# Minimum direct gap and ionisation energy of films with (110) faces

Consider the 15 films with (110) faces in the table below, whose minimum direct gap and ionisation energy have been obtained from r2SCAN calculations run in GPAW. The calculations were done on structures relaxed beforehand with a separate method, PBE.

| crystal | crystal structure | film | minimum direct gap (eV) | ionisation energy (eV) |
|---|---|---|---|---|
| Ga5Sb2As3(110) | – | 10 Å, Sb at the surface | 0.957 | 4.7 |
| GaCuTe2(110) | I-42d | 6.5 Å | 1.033 | 5.1 |
| InAs(110) | zinc blende | 8.7 Å | 1.071 | 5.2 |
| InCuTe2(110) | I-42d | 4.5 Å | 1.148 | 5.0 |
| GaAs(110) | zinc blende | 6.1 Å | 1.213 | 5.3 |
| Si(110) | Ia-3 | 7.1 Å, H-capped | 1.326 | 4.8 |
| SiGe(110) | zinc blende | 9.9 Å, H-capped | 1.349 | 4.7 |
| InP(110) | zinc blende | 8.4 Å | 1.532 | 5.5 |
| AlAs(110) | zinc blende | 12.2 Å | 1.952 | 5.6 |
| AgGaS2(110) | I-42d | 10.2 Å | 1.980 | 6.2 |
| CsH(110) | CsCl type | 16.3 Å | 3.228 | 3.0 |
| BN(110) | zinc blende | 16.6 Å | 3.648 | 7.0 |
| BeS(110) | zinc blende | 12.1 Å | 3.829 | 6.8 |
| NaCl(110) | rock salt | 6.0 Å | 4.820 | 6.4 |
| KBH4(110) | F-43m | 9.4 Å | 6.080 | 6.8 |

There is a general tendency for the ionisation energy to be higher in crystals whose minimum direct gap is larger, even if not every pair follows it. CsH(110) and InAs(110) go against this tendency. CsH(110) has the larger minimum direct gap (3.228 eV against 1.071 eV), yet its ionisation energy is lower: 3.0 eV against 5.2 eV.

We find another departure from the pattern in SiGe(110) and GaCuTe2(110). With 1.349 eV, the minimum direct gap of SiGe(110) is larger than the 1.033 eV of GaCuTe2(110), and yet the ionisation energy of SiGe(110), 4.7 eV, is lower than that of GaCuTe2(110), 5.1 eV. The ionisation energy is highest for BN(110), at 7.0 eV, and lowest for CsH(110), at 3.0 eV.